Each row of the table is one of 10 crystals that contain mercury. The columns give the formation energy, density and mean nearest-neighbour distance. These are results of SevenNet-l3i5 calculations in SevenNet 0.13.0.

```
crystal     structure  formation energy (eV/atom)  density (g/cm³)  mean nearest-neighbour distance (Å)
CoHgAsBr         P3m1                       −0.04             7.26                               2.3834
MgZnHgSe3        P3m1                       −0.52             6.74                               2.7494
HgSO4          Pmn2_1                       −1.01             6.00                               1.6248
ZnCdHgS3         Imm2                       −0.52             5.39                               2.4780
RbHg2BO3F2        R32                       −1.55             5.03                               1.9216
ZnHg3S4          Amm2                       −0.29             6.55                               2.4803
CuAgHgI4         P222                       −0.37             5.52                               2.7043
Zn7HgSe4S4         Pm                       −0.67             5.03                               2.4101
MgHgSe2           R3m                       −0.70             5.48                               2.6445
Hg5TeSe2S2       Imm2                       −0.16             7.40                               2.6573
```

The formation energy and the density tend to rise together. There may be exceptions. Compare ZnCdHgS3 with HgSO4. ZnCdHgS3 has a formation energy of −0.52 eV/atom, HgSO4 one of −1.01 eV/atom. Still, ZnCdHgS3 has a lower density, with 5.39 g/cm³ against 6.00 g/cm³.